The table below lists the work function and net spin moment per atom of 14 films with (010) faces, all calculated with r2SCAN in the unnamed code. These calculations start from structures that had already been relaxed with PBE.

```
crystal            crystal structure                    film  work function (eV)  net moment per atom (μB)
BaMnCoGe2(010)                  Fdd2                   5.3 Å               2.738                     0.873
GdScSi2(010)                    Amm2                   8.3 Å               3.485                     2.051
VNi2Pd2Si2Ge(010)                  –  12 Å, V at the surface               3.866                     0.411
MnCuAs(010)                     Pnma                   5.5 Å               4.330                     1.366
Na2CoSnO4(010)                  C2/m                   4.7 Å               4.340                     0.458
Fe3CoNiPt(010)                  Amm2                   7.4 Å               4.648                     2.016
CrAs(010)                       Pnma                   5.4 Å               4.716                     1.507
CrSb2(010)                      Pnnm                   3.4 Å               4.778                     1.507
Fe6CoPd(010)                       –  8 Å, Pd at the surface               4.865                     2.398
Fe2CoPt(010)                    Immm                   8.5 Å               4.911                     2.100
Fe5Co(010)                      Cmmm                   8.0 Å               4.921                     2.605
Li2VO3(010)                       Cc                  12.7 Å               4.969                     0.167
TiVO4(010)                      Cmmm                  13.1 Å               5.771                     0.167
TiRuO4(010)                     Cmmm                   6.7 Å               5.803                     0.333
```

Splitting the table into two groups helps. Those that contain oxygen, 4 crystals in all, average 0.281 μB in net spin moment per atom, compared with 1.683 μB for the rest. Comparing net spin moment per atom and work function in this table, no clear relation between the two appears.